The 8 crystals of space group Cmm2 in the table below were treated with PBEsol in VASP 6.6.1, and their calculated band gap and formation energy are listed. Whether all of these crystals can be prepared is not something the present calculations can decide, and several exist only on paper.

<table>
<tr><th>crystal</th><th>band gap (eV)</th><th>formation energy (eV/atom)</th></tr>
<tr><td>Zr2GeSnO8</td><td>2.492</td><td>-2.571</td></tr>
<tr><td>ZrSiSn2O8</td><td>1.984</td><td>-2.375</td></tr>
<tr><td>HfSiSn2O8</td><td>1.979</td><td>-2.417</td></tr>
<tr><td>TiSiSn2O8</td><td>1.929</td><td>-2.314</td></tr>
<tr><td>AlIn3As2P2</td><td>0.623</td><td>-0.261</td></tr>
<tr><td>SiSnPb2O8</td><td>0.000</td><td>-1.517</td></tr>
<tr><td>TaW</td><td>0.000</td><td>-0.051</td></tr>
<tr><td>Al5Cu4Ir3</td><td>0.000</td><td>-0.159</td></tr>
</table>

The band gap does not follow a single direction in the series TiSiSn2O8 1.929 eV, ZrSiSn2O8 1.984 eV, HfSiSn2O8 1.979 eV, although all other elements are kept the same. Crystals with a larger band gap generally have a lower formation energy.

The comparison of ZrSiSn2O8 with HfSiSn2O8 runs counter to this trend. Although ZrSiSn2O8 has the larger band gap of the two (1.984 eV against 1.979 eV), its formation energy is higher (-2.375 eV/atom against -2.417 eV/atom). Crystals that contain oxygen, of which there are 5, show a mean band gap of 1.677 eV, against 0.208 eV for the rest of the table.